The 13 crystals of space group P-3m1 that contain oxygen below are listed with their net spin moment per atom and formation energy, computed by PBE+U in VASP. Mean atomic mass: computed from the formula, independent of the calculations.

| crystal | net moment per atom (μB) | formation energy (eV/atom) | mean atomic mass (u) |
|---|---|---|---|
| FeCu2O2F | 0.825 | −1.05 | 39.0 |
| Cs2Mn2Pb2O7 | 0.462 | −1.65 | 69.4 |
| Na2Mn2Sb2O7 | 0.615 | −1.76 | 39.3 |
| RbFeS2O8 | 0.000 | −1.98 | 27.8 |
| Na2CoO2F | 0.000 | −2.00 | 26.0 |
| V2TlMo4O17 | 0.042 | −2.04 | 40.1 |
| V2GaInO8 | 0.000 | −2.16 | 34.5 |
| KVRe2O8 | 0.167 | −2.17 | 49.2 |
| K2Cr2Al2O7 | 0.000 | −2.40 | 26.8 |
| Rb3V3O8 | 0.143 | −2.41 | 38.4 |
| V2AlInO8 | 0.000 | −2.42 | 31.0 |
| Ba5V3Ni2O15 | 0.120 | −2.58 | 47.9 |
| SrCa3V2O9 | 0.000 | −2.88 | 30.2 |

- A larger net spin moment per atom mostly goes with a higher mean atomic mass in these crystals.
- The trend does not hold for FeCu2O2F relative to KVRe2O8: net spin moment per atom 0.825 μB against 0.167 μB, mean atomic mass 39.0 u against 49.2 u. The crystal with the larger net spin moment per atom thus has the lower mean atomic mass.
- For the 7 members that contain vanadium, the mean net spin moment per atom is 0.067 μB. For all other members it is 0.317 μB.